## Calculated minimum direct gaps of crystals of space group C2/m

Calculations with HSEsol in VASP give the minimum direct gaps of the 6 crystals of space group C2/m listed below. Before these calculations, all structures were relaxed with a different method, PBEsol. The mean atomic mass in the table follows from the formula alone and needs no calculation.

| crystal | minimum direct gap (eV) | mean atomic mass (u) |
|---|---|---|
| BaSnP2O8 | 5.893 | 37 |
| NaTi2BiO6 | 4.129 | 42 |
| V2CdO6 | 3.547 | 34 |
| ScInCu2O4 | 2.675 | 44 |
| Ti3SiO8 | 2.933 | 25 |
| LiCuO2 | 2.675 | 26 |

Sorting by minimum direct gap leaves the mean atomic mass without a recognisable pattern.